# Values of distance to the site's neighbours and substitution energy for tellurium-doped crystals that contain antimony

This table lists the distance to the site's neighbours and substitution energy of 15 tellurium-doped crystals that contain antimony, calculated with PET-OMat-S in UPET.

```
crystal	crystal structure	defect	mean distance to neighbours (Å)	substitution energy (eV)
AlBSb2	P3m1	Te-doped, cell of 36 atoms	2.61	0.57
Al4SbAsP2	R3m	Te-doped, cell of 32 atoms	2.69	-0.42
Al3SbAsP	P3m1	Te-doped, +2.4% biaxial strain in the (0001) plane, cell of 24 atoms	2.72	-0.27
Al4GaSbAs4	R3m	Te-doped, cell of 30 atoms	2.75	0.54
Ga2SbAs	R3m	Te-doped, cell of 32 atoms	2.75	-0.18
AlGa2SbAs2	P3m1	Te-doped, cell of 24 atoms	2.76	0.42
Al2SbAs	P-4m2	Te-doped, cell of 32 atoms	2.78	0.36
Ga4CdSb4Se	R3m	Te-doped, cell of 30 atoms	2.80	-0.14
GaSb	I-4m2	Te-doped, +3% biaxial strain in the (001) plane, cell of 32 atoms	2.81	-0.14
Ga2BiSb	I-42d	Te-doped, cell of 32 atoms	2.83	-0.51
ZnSb	Pbca	Te-doped, cell of 32 atoms	2.89	-0.32
In2SbAs	P3m1	Te-doped, cell of 36 atoms	2.95	-0.48
SrMgCuSb2	P3m1	Te-doped, cell of 30 atoms	2.98	-1.43
KCdSb	P4/nmm	Te-doped, cell of 24 atoms	3.20	-0.69
SrLiSb	Pnma	Te-doped, cell of 24 atoms	3.34	-0.48
```

Te-doped AlBSb2 comes out on top for substitution energy with 0.57 eV, while Te-doped SrMgCuSb2 sits at the bottom with -1.43 eV. In most cases, the crystals with a larger distance to the site's neighbours show a lower substitution energy. Not every pair fits. The distance to the site's neighbours of Te-doped Al2SbAs is larger than that of Te-doped Al4SbAsP2 (2.78 Å against 2.69 Å), and still the substitution energy of Te-doped Al2SbAs is higher (0.36 eV against -0.42 eV). The same happens with Te-doped AlGa2SbAs2 and Te-doped Al3SbAsP: Te-doped AlGa2SbAs2 has the larger distance to the site's neighbours, 2.76 Å versus 2.72 Å, while its substitution energy is higher, 0.42 eV versus -0.27 eV. On average, the substitution energy is 0.20 eV for the 6 crystals that contain aluminium and -0.49 eV for the rest.

Defects are treated as neutral here, and the energies are for atoms exchanged with the pure elements.